For 10 crystals that contain barium, the table gives band gaps. Everything in it was computed with PBE in VASP 6.6.1. The mean atomic mass is taken from the formula, not from any of the calculations.

```
crystal                 band gap (eV)  mean atomic mass (u)
Ba2MgBr6 (P-3m1)                  2.7                 86.49
Ba2PdO3 (Immm)                    0.0                 71.51
Ba4ZrHf2PbO12 (I4/mmm)            2.2                 69.84
BaNbCrPbO6 (F-43m)                0.9                 58.54
Ba2TiVS6 (P-3m1)                  0.0                 56.58
BaSrMoO4 (I4mm)                   0.0                 54.99
BaSrTiVO6 (Pmmm)                  0.0                 41.98
BaCO3 (R3m)                       4.4                 39.47
BaCaAl8 (Cmmm)                    0.0                 39.33
BaTiAlBO6 (R3)                    3.8                 31.90
```

There's no clear trend linking the mean atomic mass to the band gap among these crystals.